# Computed minimum optical phonon frequency and mean nearest-neighbour distance of crystals of space group R3m

This table gives calculated values of the minimum optical phonon frequency and mean nearest-neighbour distance for 10 crystals of space group R3m. The calculations used PBEsol and were carried out in the unnamed code.

\begin{tabular}{lrr}
\hline
crystal & min. optical phonon at Γ (cm⁻¹) & mean nearest-neighbour distance (Å) \\
\hline
In5As3N2 & 27.82 & 2.35 \\
Zn4Se3S & 43.39 & 2.39 \\
ZnSe & 36.64 & 2.44 \\
MgCdTe2 & 31.90 & 2.79 \\
ZnS & 48.17 & 2.32 \\
ZnO & 56.08 & 1.97 \\
GaIn3As4 & 35.49 & 2.56 \\
Si2Sn3 & 29.86 & 2.57 \\
Ga3PO7 & 63.81 & 1.72 \\
InN & 52.42 & 2.16 \\
\hline
\end{tabular}

Among the crystals in the table, Ga3PO7 has the highest minimum optical phonon frequency, at 63.81 cm⁻¹, and In5As3N2 has the lowest minimum optical phonon frequency, at 27.82 cm⁻¹. Crystals with a higher minimum optical phonon frequency generally have a smaller mean nearest-neighbour distance, although the relation is not strict.

One deviation concerns GaIn3As4 and In5As3N2. The minimum optical phonon frequency is higher for GaIn3As4, at 35.49 cm⁻¹ against 27.82 cm⁻¹, but the mean nearest-neighbour distance of GaIn3As4, 2.56 Å, is larger than that of In5As3N2, 2.35 Å. Descending one group of the periodic table in a single element gives the series ZnO 56.08 cm⁻¹, ZnS 48.17 cm⁻¹, ZnSe 36.64 cm⁻¹, along which the minimum optical phonon frequency decreases throughout.